# Computed surface energy and mean nearest-neighbour distance of films that contain titanium

We calculate the surface energy and mean nearest-neighbour distance of 13 films that contain titanium with PET-OMat-S, using UPET, and collect the results below.

```json
[
  {"crystal": "Ti2SeS(11-20)", "crystal structure": "P-6m2", "film": "8.2 Å", "surface energy (J/m²)": 0.921, "mean nearest-neighbour distance (Å)": 2.434},
  {"crystal": "ZrTiNbN3(110)", "crystal structure": "I4mm", "film": "6.6 Å", "surface energy (J/m²)": 0.983, "mean nearest-neighbour distance (Å)": 2.135},
  {"crystal": "TiAs(11-20)", "crystal structure": "P6_3/mmc", "film": "9.1 Å", "surface energy (J/m²)": 1.299, "mean nearest-neighbour distance (Å)": 2.495},
  {"crystal": "TiNbSiGe(010)", "crystal structure": "Cm", "film": "5.4 Å", "surface energy (J/m²)": 1.352, "mean nearest-neighbour distance (Å)": 2.523},
  {"crystal": "HfTiSbP(11-20)", "crystal structure": "P6_3mc", "film": "7.5 Å", "surface energy (J/m²)": 1.420, "mean nearest-neighbour distance (Å)": 2.514},
  {"crystal": "HfTiCo2Sb2(11-20)", "crystal structure": "R3m", "film": "8.4 Å", "surface energy (J/m²)": 1.695, "mean nearest-neighbour distance (Å)": 2.460},
  {"crystal": "TiNiO3(0001)", "crystal structure": "R-3", "film": "4.6 Å", "surface energy (J/m²)": 1.751, "mean nearest-neighbour distance (Å)": 1.827},
  {"crystal": "ZrTi2(10-10)", "crystal structure": "P6/mmm", "film": "4.0 Å", "surface energy (J/m²)": 1.890, "mean nearest-neighbour distance (Å)": 2.694},
  {"crystal": "Ti4CrFe2Ni(11-20)", "crystal structure": "R3m", "film": "6.3 Å", "surface energy (J/m²)": 2.135, "mean nearest-neighbour distance (Å)": 2.465},
  {"crystal": "TiTaC(11-20)", "crystal structure": "P3m1", "film": "9.2 Å", "surface energy (J/m²)": 2.842, "mean nearest-neighbour distance (Å)": 2.094},
  {"crystal": "TiWCN(11-20)", "crystal structure": "P3m1", "film": "5.8 Å", "surface energy (J/m²)": 2.884, "mean nearest-neighbour distance (Å)": 2.047},
  {"crystal": "TiB(001)", "crystal structure": "Pnma", "film": "9.0 Å", "surface energy (J/m²)": 2.947, "mean nearest-neighbour distance (Å)": 2.018},
  {"crystal": "TiMo4(110)", "crystal structure": "I4/m", "film": "5.0 Å", "surface energy (J/m²)": 3.070, "mean nearest-neighbour distance (Å)": 2.509}
]
```

TiMo4(110) tops the table in surface energy with 3.070 J/m². Ti2SeS(11-20) sits at the bottom with 0.921 J/m². In this set the surface energy does not follow the mean nearest-neighbour distance in any clear way.